## Calculated maximum shift of a host atom, gap between filled and empty levels and outward shift of the neighbours for point defects in crystals that contain tungsten

Below are 11 point defects in crystals that contain tungsten. Their maximum shift of a host atom, gap between filled and empty levels and outward shift of the neighbours come from calculations with PBE+D3(BJ), run in the unnamed code.

```
crystal	crystal structure	defect	max. shift of a host atom (Å)	gap between filled and empty levels (eV)	mean outward shift of neighbours (Å)
W2SeS3	P3m1	Se vacancy, cell of 23 atoms	0.081	0.4	-0.063
WMo3SeS7	P3m1	S vacancy (site 2 of 7), cell of 47 atoms	0.050	0.5	-0.045
WS2	P6_3/mmc	S vacancy, +2.4% biaxial strain in the (0001) plane, cell of 23 atoms	0.042	0.2	-0.038
WMoSe2S2	P3m1	S-on-Se antisite (site 3 of 4), cell of 36 atoms	0.032	0.4	-0.031
WMo3Se4S4	Cm	S vacancy (site 3 of 4), cell of 23 atoms	0.057	0.3	-0.031
WMo3S8	Pmm2	S vacancy (site 1 of 4), cell of 23 atoms	0.041	0.3	-0.031
W2Mo2Se7S	Cm	S-on-Se antisite (site 5 of 7), cell of 24 atoms	0.024	0.8	-0.024
WMo3Se6S2	Cm	Mo vacancy (site 1 of 3), cell of 23 atoms	0.481	0.1	-0.008
WMoS4	Pm	W-on-Mo antisite, cell of 36 atoms	0.006	0.9	0.001
WMo3Se3S5	Pm	Mo vacancy (next to 4 S and 2 Se), cell of 23 atoms	0.401	0.1	0.007
W3MoS8	Pmm2	S-on-W antisite (site 2 of 3), cell of 24 atoms	0.062	0.0	0.018
```

The W-on-Mo antisite in WMoS4 has the largest gap between filled and empty levels in the table, 0.9 eV. At the other end, the S-on-W antisite in W3MoS8 has the smallest gap between filled and empty levels, 0.0 eV. Sorting the rows by gap between filled and empty levels reveals a pattern. Crystals whose gap between filled and empty levels is larger tend to have a maximum shift of a host atom that is smaller, though not in every case. Not every pair fits. Compare the Se vacancy in W2SeS3 (gap between filled and empty levels 0.4 eV, maximum shift of a host atom 0.081 Å) with the S vacancy in WS2 (gap between filled and empty levels 0.2 eV, maximum shift of a host atom 0.042 Å). The gap between filled and empty levels is larger for the Se vacancy in W2SeS3, and yet the maximum shift of a host atom is larger.